## Computed values of outward shift of the neighbours and defect formation energy for point defects in crystals that contain tungsten

The following values of outward shift of the neighbours and defect formation energy were computed for 14 point defects in crystals that contain tungsten. All calculations were performed with MACE-MPA-0 in MACE.

```
crystal	crystal structure	defect	mean outward shift of neighbours (Å)	defect formation energy (eV)
W3MoSi7Ge	Cm	Mo-on-W antisite (site 1 of 3), cell of 36 atoms	-0.01	-0.43
NbW2Mo2	I4mm	W vacancy (8-fold site), cell of 24 atoms	-0.01	3.57
TiTaWC3	Amm2	Ti vacancy (site 1 of 2), cell of 23 atoms	0.05	5.34
Nb2WCN2	Amm2	W vacancy, cell of 29 atoms	0.10	0.28
TaAl10W	P312	Al vacancy (site 1 of 5), cell of 35 atoms	-0.03	1.78
WTeSe	–	Te vacancy, sheet, cell of 35 atoms	-0.13	1.15
W2Si3Ge	Amm2	Si-on-W antisite (next to 2 Ge and 8 Si), cell of 36 atoms	0.05	3.73
Nb2W3Mo2	R3m	W-on-Mo antisite (next to 4 Nb and 4 W), cell of 28 atoms	0.00	0.08
TaNbWC3	I4mm	Ta-on-Nb antisite, cell of 30 atoms	-0.02	-0.19
WSi2	I4/mmm	Si-on-W antisite, cell of 27 atoms	0.04	3.08
WMo3C4	Pmm2	Mo vacancy (site 2 of 2), cell of 31 atoms	0.06	4.28
Ta2W	P4/mmm	Ta vacancy (next to 8 W), cell of 23 atoms	-0.02	4.55
ZrAl6W	C2/m	Zr-on-Al antisite (next to 8 Al, 3 W and 1 Zr), +1% biaxial strain in the (001) plane, cell of 24 atoms	0.04	1.21
NbWMo	P3m1	Mo vacancy, cell of 26 atoms	-0.02	3.47
```

For the crystals listed here, the defect formation energy cannot be predicted from the outward shift of the neighbours in any clear way. At one end of the range lies the W vacancy in Nb2WCN2, whose outward shift of the neighbours of 0.10 Å is the largest in the table. At the other end lies the Te vacancy in WTeSe, with -0.13 Å. For the 4 crystals that contain carbon, the outward shift of the neighbours averages 0.05 Å. The remaining crystals average -0.01 Å. Neutral defects are considered, and the energies are referred to the pure elements as the source and sink of atoms.